Calculations with SevenNet-l3i5 in SevenNet give the density, volume per atom and formation energy listed below for 11 crystals of space group I4mm. The mean atomic mass is given by the formula of each crystal and does not come from the calculations.

```
crystal         density (g/cm³)  volume per atom (Å³)  mean atomic mass (u)  formation energy (eV/atom)
BaHf2PbO6                   9.0                 14.73                    80                      -2.970
Al4CoNiPt2                  9.5                 13.44                    77                      -0.812
Ba4TiSn3S12                 4.0                 27.55                    67                      -1.170
La3LuCl4O4                  5.8                 19.16                    66                      -3.154
BaCuSnS4                    4.5                 23.85                    64                      -0.555
TaNbO5                      4.3                 19.48                    51                      -2.573
RbLaTiO4                    4.7                 17.10                    48                      -2.873
Ba3SrNb2Al2O12              5.9                 13.17                    47                      -2.840
LuMgAlO4                    6.2                 11.15                    41                      -2.437
KLaTiO4                     5.0                 13.86                    41                      -2.923
NaLaTiO4                    4.9                 13.15                    39                      -2.959
```

Of all crystals listed, Al4CoNiPt2 has the highest density (9.5 g/cm³), while Ba4TiSn3S12 has the lowest (4.0 g/cm³). As a general tendency, the density is lower where the volume per atom is larger. An exception is found in BaHf2PbO6 and NaLaTiO4: although the volume per atom of BaHf2PbO6 is larger (14.73 Å³ against 13.15 Å³), its density is higher than that of NaLaTiO4 (9.0 g/cm³ against 4.9 g/cm³). The larger volume per atom of BaHf2PbO6 would by itself lower its density. Its mean atomic mass, however, is 80 u, against 39 u for NaLaTiO4, and this is what makes BaHf2PbO6 the denser of the two.